### Crystals that contain lithium: formation energy and volume per atom

The table lists formation energy and volume per atom for 12 crystals that contain lithium. All values were calculated with PBEsol in VASP 6.6.1.

| crystal | structure | formation energy (eV/atom) | volume per atom (Å³) |
|---|---|---|---|
| LiTl2Bi | Heusler | −0.15 | 27.376 |
| Li2Ag4GeSn | P4/nmm | −0.22 | 16.600 |
| Li4InAgSn2 | R-3m | −0.34 | 17.675 |
| Li4NiHg2Sn | R3m | −0.36 | 16.079 |
| LiTa2SbN4 | I-4m2 | −0.53 | 10.874 |
| BaSrLi2H6 | P4/mmm | −0.56 | 11.498 |
| Li2TiPbSe4 | Pmm2 | −0.92 | 21.834 |
| LiCuIBr | P3m1 | −0.94 | 25.821 |
| Li2AgF6 | P-42_1m | −1.70 | 11.851 |
| Li2CdGeO4 | C2/m | −1.73 | 10.261 |
| Li4MgZnSiGeO8 | Pm | −2.31 | 10.466 |
| LiAlO2 | R3m | −2.53 | 10.095 |

At 27.376 Å³, the volume per atom of LiTl2Bi is the largest in the table. The smallest is that of LiAlO2, at 10.095 Å³. A tendency is seen: as the formation energy rises, the volume per atom mostly rises with it. The trend is not followed by Li4NiHg2Sn and LiCuIBr. The formation energy of Li4NiHg2Sn is higher (−0.36 eV/atom, against −0.94 eV/atom for LiCuIBr), while the volume per atom of Li4NiHg2Sn, at 16.079 Å³, is smaller than the 25.821 Å³ of LiCuIBr.